## Mean nearest-neighbour distance and elastic constant C11 for a set of crystals of four elements

The table below lists the mean nearest-neighbour distance and elastic constant C11 of 10 crystals of four elements, calculated with PBE in GPAW 26.7.0.

| crystal | structure | mean nearest-neighbour distance (Å) | C11 (GPa) |
|---|---|---|---|
| NaSrIn3P4 | P-43m | 2.68 | 66.5 |
| Cs2CaZnBr6 | Fm-3m | 2.94 | 36.3 |
| Ba2YNbO6 | Fm-3m | 2.23 | 266.0 |
| ZnCd2SeS2 | P3m1 | 2.51 | 80.9 |
| BaSrZr2O6 | P4/mmm | 2.26 | 301.4 |
| K2NaYF6 | Fm-3m | 2.37 | 72.6 |
| Lu3CuTe2S3 | P-62m | 2.48 | 57.2 |
| CsNaHI | P4mm | 2.71 | 20.4 |
| Cs2GaTlF6 | Fm-3m | 2.31 | 61.5 |
| K2Na2PBr | P4mm | 3.03 | 33.8 |

Crystals with a higher elastic constant C11 tend to have a smaller mean nearest-neighbour distance. One exception is ZnCd2SeS2, whose elastic constant C11 of 80.9 GPa is higher than the 61.5 GPa of Cs2GaTlF6, whilst its mean nearest-neighbour distance, 2.51 Å, is larger than 2.31 Å.

Comparing NaSrIn3P4 with Lu3CuTe2S3 gives another case of this kind. Of the two, NaSrIn3P4 has the higher elastic constant C11 (66.5 GPa, compared with 57.2 GPa), yet its mean nearest-neighbour distance (2.68 Å) is larger than that of Lu3CuTe2S3 (2.48 Å). The elastic constant C11 ranges from 20.4 GPa for CsNaHI to 301.4 GPa for BaSrZr2O6.